For 9 films that contain selenium the calculated electron affinity, ionisation energy and minimum direct gap are given below. The calculations used PBE and were run in CP2K. Structural relaxation was done beforehand with r2SCAN.

\begin{tabular}{lrrrrr}
\hline
crystal & crystal structure & film & electron affinity (eV) & ionisation energy (eV) & minimum direct gap (eV) \\
\hline
Ge2SnTe2Se(11-20) & P3m1 & 6.3 Å & 4.324 & 5.0 & 0.86 \\
Hg3Te2Se(100) & I-4m2 & 6.8 Å & 4.294 & 4.9 & 0.61 \\
InAgSe2(110) & I-42d & 6.4 Å & 4.222 & 5.7 & 1.45 \\
HgSe(11-20) & wurtzite & 4.4 Å & 3.961 & 5.5 & 1.53 \\
CdPbSeS(11-20) & P3m1 & 8.1 Å & 3.923 & 5.4 & 1.50 \\
MgZnSe2(11-20) & P3m1 & 10.4 Å & 3.598 & 5.9 & 2.29 \\
MgSe(110) & zinc blende & 4.2 Å & 3.481 & 6.6 & 3.20 \\
ZnPbSeS(10-10) & P6\_3mc & 6.8 Å & 3.364 & 5.3 & 2.08 \\
Rb2Se(110) & antifluorite & 23.0 Å & 1.784 & 3.3 & 1.63 \\
\hline
\end{tabular}

On the whole, the electron affinity falls as the minimum direct gap rises: where the minimum direct gap is larger, the electron affinity is mostly smaller. The tendency does not hold for MgZnSe2(11-20) and Rb2Se(110). Although MgZnSe2(11-20) has the larger minimum direct gap, 2.29 eV compared with 1.63 eV, its electron affinity of 3.598 eV is larger than the 1.784 eV of Rb2Se(110). The largest minimum direct gap in the table belongs to MgSe(110) (3.20 eV), the smallest to Hg3Te2Se(100) (0.61 eV).